**Calculated formation energy, maximum zone-centre phonon frequency without LO shift and minimum optical phonon frequency for crystals that contain nickel**

The following table holds calculated values of the formation energy, maximum zone-centre phonon frequency without LO shift and minimum optical phonon frequency for 12 crystals that contain nickel. The calculations were done with MACE-MPA-0 in MACE.

| crystal | structure | formation energy (eV/atom) | max. phonon at Γ, no LO shift (cm⁻¹) | min. optical phonon at Γ (cm⁻¹) |
|---|---|---|---|---|
| ZrHfNiP | Pm | −0.9971 | 320.6 | 87 |
| Hf2NbNiSi4 | Pm | −0.5671 | 416.1 | 88 |
| GaNi7P2 | I4/mmm | −0.4528 | 381.2 | 109 |
| Ni3IrSi8 | R-3m | −0.3837 | 333.1 | 54 |
| ErNi4Ag | F-43m | −0.3145 | 277.1 | 117 |
| GaNi2Bi | Pmn2_1 | −0.1293 | 216.5 | 64 |
| Mn6NiIr | P-6m2 | −0.1119 | 228.8 | 95 |
| FeCo2Ni | P4/mmm | −0.0150 | 239.2 | 153 |
| MnCo2Ni5 | Cmmm | −0.0091 | 271.9 | 115 |
| MnFe2Ni | P4/mmm | 0.0039 | 263.7 | 59 |
| In3Ni3Sn2 | Pmm2 | 0.0432 | 274.7 | −72 |
| ZnCdFeNi | Pmm2 | 0.1648 | 223.9 | 81 |

The formation energy ranges from −0.9971 eV/atom for ZrHfNiP to 0.1648 eV/atom for ZnCdFeNi. Where the maximum zone-centre phonon frequency without LO shift is higher, the formation energy is mostly lower. An exception is seen with In3Ni3Sn2 and GaNi2Bi: In3Ni3Sn2 has the higher maximum zone-centre phonon frequency without LO shift (274.7 cm⁻¹ against 216.5 cm⁻¹), yet its formation energy (0.0432 eV/atom) is higher than that of GaNi2Bi (−0.1293 eV/atom). The mean formation energy is 0.0512 eV/atom among the 3 crystals that contain iron and −0.3247 eV/atom among the others. A remark on the phonon table: imaginary frequencies are shown as negative numbers. Such a frequency is taken to mean that the structure is not stable as it stands. It cannot be concluded from these calculations that all of the crystals can be made. Some of them have so far existed only on paper.